For 12 crystals that contain barium, the bulk modulus, mean nearest-neighbour distance and Young's modulus were calculated with PBEsol using VASP, and the results are collected in the following table.

```
crystal             structure  bulk modulus (GPa)  mean nearest-neighbour distance (Å)  Young's modulus (GPa)
BaNaNb2O6              P4/mmm              189.59                                2.171                    268
Ba3ZrTi2O9              P-3m1              172.21                                2.162                    270
BaSrZrTiO6               Pmm2              147.11                                2.109                    215
Ba2CdWO6                Fm-3m              134.13                                2.160                    150
BaMgAg2P2O8             P-3m1               99.64                                1.791                     94
BaNaF3       cubic perovskite               63.74                                2.268                     84
BaCa2PbO               P4/mmm               48.30                                2.718                     80
Ba2CuBrO2                R-3m               46.35                                2.324                     40
BaCl2                fluorite               33.69                                3.146                     35
BaAsH                     R3m               32.54                                2.001                     45
BaSrSi           half-Heusler               25.65                                3.343                     32
BaNa2                P6_3/mmc                9.12                                3.760                     15
```

Among the crystals in the table, BaNa2 has the largest mean nearest-neighbour distance, at 3.760 Å, and BaMgAg2P2O8 the smallest, at 1.791 Å. Crystals with a higher Young's modulus tend to have a smaller mean nearest-neighbour distance, although the relation is not strict.

A case that does not fit is that of BaNaNb2O6 and BaAsH. The Young's modulus is 268 GPa for BaNaNb2O6 and 45 GPa for BaAsH, and the mean nearest-neighbour distance is 2.171 Å and 2.001 Å, so the crystal with the higher Young's modulus here has the larger mean nearest-neighbour distance. Ba3ZrTi2O9 and BaMgAg2P2O8 also do not follow the tendency. Of the two, Ba3ZrTi2O9 has the higher Young's modulus, 270 GPa against 94 GPa. Its mean nearest-neighbour distance, however, is larger, at 2.162 Å against 1.791 Å for BaMgAg2P2O8.